The table gives densities for 13 crystals of space group P-4m2, calculated with PBEsol in VASP 6.6.1. The column of mean atomic mass needs no calculation, only the formula.

```
crystal      density (g/cm³)  mean atomic mass (u)
AlB3N4                  3.47                    14
AlGa2AsN4               5.11                    37
Ti8N5                   5.11                    35
Ca3Zr3In2N2             5.50                    65
CdSnAs2                 5.64                    95
YNbSe4                  5.83                    83
Zn2BeHgTe4              6.32                   106
Zr2NbSnO8               6.51                    44
ZrNbSn2O8               6.78                    46
HfNbSe4                 7.43                    98
GaAu2Sn2Bi             10.40                   152
NiAg4AuSn2             11.12                   116
Cu7Ag2Pt3              13.04                   104
```

The tendency is for the density to be higher in crystals whose mean atomic mass is higher. One exception: CdSnAs2 has a higher mean atomic mass than Zr2NbSnO8, 95 u against 44 u, but a lower density, 5.64 g/cm³ against 6.51 g/cm³. Why is CdSnAs2 less dense than Zr2NbSnO8 when its atoms are heavier? They take up more room, at 28.02 Å³ per atom against 11.10 Å³. Density is mean atomic mass over volume per atom, and here the volume wins. Likewise for YNbSe4 and ZrNbSn2O8. The mean atomic mass of YNbSe4 is higher (83 u against 46 u), but its density is lower (5.83 g/cm³ against 6.78 g/cm³). More room per atom makes YNbSe4 less dense than ZrNbSn2O8: 23.61 Å³, compared with 11.22 Å³. That outweighs the greater mean atomic mass of YNbSe4, since density is mean atomic mass divided by volume per atom. Among the crystals, the 4 that contain nitrogen average 4.80 g/cm³ in density. The others average 8.12 g/cm³. The lowest density is that of AlB3N4, 3.47 g/cm³. The highest is that of Cu7Ag2Pt3, 13.04 g/cm³.